Using VASP 6.6.1 and r2SCAN+rVV10, we obtained the mean nearest-neighbour distance, Fermi velocity and density of states near the Fermi level of 10 crystals that contain rhodium, listed in the table that follows.

| crystal | mean nearest-neighbour distance (Å) | mean Fermi velocity (×10⁵ m/s) | DOS within 0.2 eV of the Fermi level (states/eV per atom) |
|---|---|---|---|
| Pt2Rh (I4/mmm) | 2.7250 | 3.740 | 1.836 |
| TiRh (P4/mmm) | 2.6849 | 3.731 | 1.148 |
| TaCoRhRu (Pmmm) | 2.6602 | 4.010 | 0.823 |
| ZrRh3 (Cu3Au type) | 2.7746 | 4.638 | 0.816 |
| HfRh3 (Cu3Au type) | 2.7614 | 4.718 | 0.781 |
| LiYbRhSb (F-43m) | 2.8469 | 4.452 | 0.573 |
| RhTe2 (CdI2 type) | 2.6509 | 6.399 | 0.520 |
| RhPb (NiAs type) | 2.7455 | 7.818 | 0.370 |
| Li2GaRh (F-43m) | 2.5635 | 8.250 | 0.310 |
| AlRh (CsCl type) | 2.5764 | 6.143 | 0.237 |

The density of states near the Fermi level is highest for Pt2Rh (1.836 states/eV per atom) and lowest for AlRh (0.237 states/eV per atom). Broadly, where the Fermi velocity is higher, the density of states near the Fermi level is lower. One exception is given by RhPb and AlRh: the Fermi velocity is higher for RhPb (7.818 ×10⁵ m/s) than for AlRh (6.143 ×10⁵ m/s), while the density of states near the Fermi level is higher for RhPb (0.370 states/eV per atom) than for AlRh (0.237 states/eV per atom). For Pt2Rh and TiRh the Fermi velocity is nearly the same, 3.740 ×10⁵ m/s and 3.731 ×10⁵ m/s, whereas the density of states near the Fermi level differs clearly: 1.836 states/eV per atom for Pt2Rh and 1.148 states/eV per atom for TiRh.